For 9 crystals that contain indium, the density of states near the Fermi level and density were calculated with PBEsol+SOC in VASP. The results are given below. The mean atomic mass is computed from the formula and is not an output of the calculations.

\begin{tabular}{lrrrr}
\hline
crystal & structure & DOS within 0.2 eV of the Fermi level (states/eV per atom) & density (g/cm³) & mean atomic mass (u) \\
\hline
Ti3InC & Pm-3m & 0.675 & 6.06 & 54.1 \\
InBi2 & P6/mmm & 0.494 & 9.67 & 177.6 \\
LiIn & CsCl type & 0.290 & 5.44 & 60.9 \\
LiIn & R-3m & 0.470 & 4.88 & 60.9 \\
InPd & CsCl type & 0.347 & 10.73 & 110.6 \\
InTe & rock salt & 0.456 & 6.87 & 121.2 \\
LiIn & Fd-3m & 0.225 & 5.20 & 60.9 \\
Mg3InC & Pm-3m & 0.320 & 3.76 & 39.9 \\
LiIn2Ru & Heusler & 0.491 & 8.44 & 84.4 \\
\hline
\end{tabular}

Across the table, InPd is at the top end of the density range with 10.73 g/cm³, and Mg3InC is at the bottom end with 3.76 g/cm³. As a rule, the density rises as the mean atomic mass rises, although individual crystals deviate.

The tendency does not hold for LiIn (R-3m) and Ti3InC. Although LiIn (R-3m) has a higher mean atomic mass (60.9 u against 54.1 u), its density is lower (4.88 g/cm³ against 6.06 g/cm³). LiIn (R-3m) has the heavier atoms of the two and is still less dense than Ti3InC. Each atom takes up more room (20.7 Å³ against 14.8 Å³), and this accounts for the difference.